### Films with (11-20) faces: electron affinity, ionisation energy and minimum direct gap

Listed below are 8 films with (11-20) faces together with their electron affinity, ionisation energy and minimum direct gap. These values were obtained from calculations with SCAN performed in VASP. Structural relaxation had been carried out separately, with r2SCAN, prior to these calculations.

```
crystal            crystal structure              film  electron affinity (eV)  ionisation energy (eV)  minimum direct gap (eV)
Cs2O(11-20)                     R-3m             8.2 Å                    1.02                     2.0                     1.09
Ge(11-20)                   P6_3/mmc  10.0 Å, H-capped                    3.33                     4.6                     1.45
CdPb4Te4S(11-20)                 R3m             6.6 Å                    4.32                     4.7                     0.53
AlGa2Sb2As(11-20)               P3m1             6.4 Å                    4.74                     5.0                     0.55
Si4GeSn(11-20)                  P3m1   4.0 Å, H-capped                    2.96                     5.2                     2.27
ZnHgTeSe(11-20)                 P3m1             6.5 Å                    4.18                     5.7                     1.53
Al4GaAsP4(11-20)                 R3m             7.8 Å                    4.23                     5.9                     1.83
Al2O3(11-20)                     R3m             4.5 Å                    3.15                     6.7                     3.75
```

In most cases, a larger minimum direct gap was accompanied by a higher ionisation energy. An exception to this tendency was Cs2O(11-20): its minimum direct gap was larger than that of CdPb4Te4S(11-20) (1.09 eV against 0.53 eV), yet its ionisation energy was lower (2.0 eV against 4.7 eV). The minimum direct gap ranged from 0.53 eV for CdPb4Te4S(11-20) to 3.75 eV for Al2O3(11-20).